## Volume per atom, elastic constant C11 and elastic constant C13 of crystals that contain arsenic

Listed here are 6 crystals that contain arsenic, each with its volume per atom, elastic constant C11 and elastic constant C13 as calculated in SIESTA at the LDA level.

```
crystal,structure,volume per atom (Å³),C11 (GPa),C13 (GPa)
In2BiAs,P-4m2,32.338,75,38.42
Al2CuAsS2,I-4m2,19.245,153,70.57
AlBAs2,P-4m2,17.893,192,63.21
ScAlAs2,P4/mmm,18.953,166,40.23
YAlAs2,P4/mmm,21.456,152,32.23
AlIn2As3,P-3m1,20.971,115,65.81
```

Looking at the volume per atom, the values span from 17.893 Å³ for AlBAs2 to 32.338 Å³ for In2BiAs. As a rule of thumb for this table, a higher elastic constant C11 goes along with a smaller volume per atom, though not in every case. One exception to this is YAlAs2, which has a higher elastic constant C11 than AlIn2As3 (152 GPa against 115 GPa), yet its volume per atom of 21.456 Å³ is larger than the 20.971 Å³ of AlIn2As3.